## Effective electron mass and band gap across a set of crystals that contain oxygen

The workflow computed effective electron mass and band gap for 6 crystals that contain oxygen. It used PBE as the method and FLEUR MaX-R8.1 as the program. The results are collected in the following table. Before these calculations, the structures had been relaxed with LDA. The mean atomic mass is fixed by the composition. The calculations play no part in it.

| crystal | structure | electron mass (mₑ) | band gap (eV) | mean atomic mass (u) |
|---|---|---|---|---|
| CaMg4O5 | Immm | 0.4 | 4.53 | 21.73 |
| ScAlO3 | R32 | 1.8 | 4.50 | 23.99 |
| SrCaO2 | R-3m | 0.5 | 3.36 | 39.92 |
| AlInO3 | R32 | 0.3 | 2.77 | 37.96 |
| Mg4HgO5 | Immm | 0.3 | 0.94 | 37.78 |
| TaNbCu2O6 | R-3 | 0.6 | 0.55 | 49.69 |

As a rule, the mean atomic mass is lower in crystals whose band gap is larger. SrCaO2 and Mg4HgO5 are an example of an exception. Although the band gap of SrCaO2 is larger, at 3.36 eV against 0.94 eV, its mean atomic mass is higher, at 39.92 u against 37.78 u. The band gap is largest for CaMg4O5 (4.53 eV) and smallest for TaNbCu2O6 (0.55 eV).